The density, transverse speed of sound and bulk modulus in this table belong to 9 crystals that contain sulfur and result from calculations with SevenNet-l3i5+D3(BJ) in SevenNet.

| crystal | structure | density (g/cm³) | transverse speed of sound (km/s) | bulk modulus (GPa) |
|---|---|---|---|---|
| MgS | P6_3mc | 2.1 | 2.97 | 60.47 |
| Na3LiS4 | P-3m1 | 2.2 | 2.33 | 30.52 |
| Mg8TeSeS6 | Cm | 2.6 | 2.49 | 54.70 |
| AuAsP2S7 | C2 | 3.8 | 1.69 | 25.30 |
| Mg3Zn2CdSe3S3 | P31m | 3.8 | 2.06 | 57.84 |
| Sr4Se3S | Pm-3m | 4.4 | 2.34 | 47.89 |
| Zn2AlAgS2O2 | Fmm2 | 4.7 | 2.15 | 81.08 |
| MgCd2HgS4 | Cm | 4.9 | 1.67 | 55.54 |
| Hg3Sb2S2Cl8 | C2/m | 5.0 | 1.37 | 25.68 |

The density ranges from 2.1 g/cm³ for MgS up to 5.0 g/cm³ for Hg3Sb2S2Cl8. You can see a tendency for the transverse speed of sound to be lower where the density is higher. The tendency breaks for Zn2AlAgS2O2 and AuAsP2S7. With 4.7 g/cm³ against 3.8 g/cm³, the density of Zn2AlAgS2O2 is higher, yet its transverse speed of sound (2.15 km/s) is higher than that of AuAsP2S7 (1.69 km/s).